# Results for crystals of two elements: density and volume per atom

We calculate density and volume per atom for 10 crystals of two elements with LDA, running GPAW 26.7.0, and list the results below. The column of mean atomic mass comes from the chemical formula alone.

| crystal | structure | density (g/cm³) | volume per atom (Å³) | mean atomic mass (u) |
|---|---|---|---|---|
| TiSi2 | Cmcm | 4.21 | 13.663 | 35 |
| RhB | NiAs type | 9.62 | 9.816 | 57 |
| Nb3Sn | Pm-3n | 9.33 | 17.680 | 99 |
| Al3Mo4 | P6/mmm | 7.68 | 14.353 | 66 |
| MnSe | I-4m2 | 5.17 | 21.497 | 67 |
| InAg | P-3m1 | 9.45 | 19.568 | 111 |
| AlCo | P2_13 | 6.23 | 11.448 | 43 |
| AgPd | P4/mmm | 11.85 | 15.015 | 107 |
| CuSe | P6_3/mmc | 6.28 | 18.837 | 71 |
| Ba3Pb2 | P4_32_12 | 7.23 | 37.962 | 165 |

We see a general tendency for a larger volume per atom to go with a higher mean atomic mass. Not every pair follows the pattern. For MnSe and AgPd, the volumes per atom are 21.497 Å³ and 15.015 Å³, so MnSe has the larger volume per atom, yet the mean atomic masses are 67 u and 107 u, and the mean atomic mass of MnSe is the lower one. The volume per atom spans from 9.816 Å³ for RhB to 37.962 Å³ for Ba3Pb2. Densities from LDA usually run slightly high, because the method gives volumes slightly smaller than measured.